**The outward shift of the neighbours and maximum shift of a host atom of point defects in crystals that contain phosphorus**

The following table gives calculated values for 9 point defects in crystals that contain phosphorus: the outward shift of the neighbours and maximum shift of a host atom, obtained with PBEsol in VASP 6.6.1.

\begin{tabular}{lrrrr}
\hline
crystal & crystal structure & defect & mean outward shift of neighbours (Å) & max. shift of a host atom (Å) \\
\hline
AlGa3As3P & R3m & P-on-As antisite (next to 1 Al and 3 Ga), cell of 32 atoms & -0.06 & 0.1 \\
TaWMo4P6 & Pmm2 & P vacancy (site 2 of 4), cell of 23 atoms & 0.01 & 0.1 \\
Al2GaInP4 & P3m1 & P-on-In antisite, cell of 32 atoms & -0.08 & 0.1 \\
MoPO5 & P4/n & Mo vacancy, cell of 27 atoms & 0.08 & 0.2 \\
GaIn2P3 & Imm2 & Ga vacancy, cell of 29 atoms & -0.22 & 0.3 \\
Al3Ga3AsP5 & P3m1 & P vacancy (site 3 of 5), cell of 35 atoms & -0.22 & 0.3 \\
GaAlP2 & R3m & P vacancy (next to 1 Al and 3 Ga), cell of 31 atoms & -0.14 & 0.3 \\
Al6P5N & P31m & P vacancy (site 1 of 2), cell of 35 atoms & -0.19 & 0.4 \\
Au3PS3 & R3c & S-on-P antisite, cell of 28 atoms & 0.13 & 0.4 \\
\hline
\end{tabular}

A mean outward shift of the neighbours of -0.14 Å is found for the 5 crystals that contain gallium, against 0.01 Å for the remaining ones. Sorting the crystals by maximum shift of a host atom leaves the outward shift of the neighbours without any clear order, so the two appear unrelated in this set.